**Calculated band gaps of crystals that contain silver**

I calculated the band gaps of 12 crystals that contain silver with G0W0@PBEsol, running VASP, and set out the values in the table below. Before these calculations, I relaxed the structures with a different method, r2SCAN. I have included the mean atomic mass for reference. It is taken from the formula, not computed.

| crystal | structure | band gap (eV) | mean atomic mass (u) |
|---|---|---|---|
| AgPt | CsCl type | 0.000 | 151.5 |
| AgRu | CsCl type | 0.000 | 104.5 |
| YAgTeS | Pmm2 | 0.882 | 89.1 |
| AlAg | WC type | 0.000 | 67.4 |
| Ag3AsS4 | I-42m | 1.165 | 65.8 |
| Ag3PS4 | I-42m | 1.861 | 60.4 |
| AgP2 | P2_1/c | 0.977 | 56.6 |
| AlGa2Ag3O6 | C2/m | 2.107 | 48.8 |
| AgSnBO4 | I-4 | 2.426 | 43.1 |
| AgGeBO4 | I-4 | 3.946 | 36.5 |
| NaAgH2S2 | Pm | 2.943 | 32.8 |
| AgSiBO4 | I-4 | 4.926 | 30.1 |

I find that mean atomic mass and band gap tend to move in opposite directions: where the mean atomic mass is higher, the band gap is usually smaller. I note an exception in YAgTeS and AlAg. Although YAgTeS has a higher mean atomic mass (89.1 u) than AlAg (67.4 u), its band gap of 0.882 eV is larger than the 0.000 eV found for AlAg. A steady fall of the band gap appears in the series AgSiBO4 4.926 eV, AgGeBO4 3.946 eV, AgSnBO4 2.426 eV, in which only one element changes, moving down a group.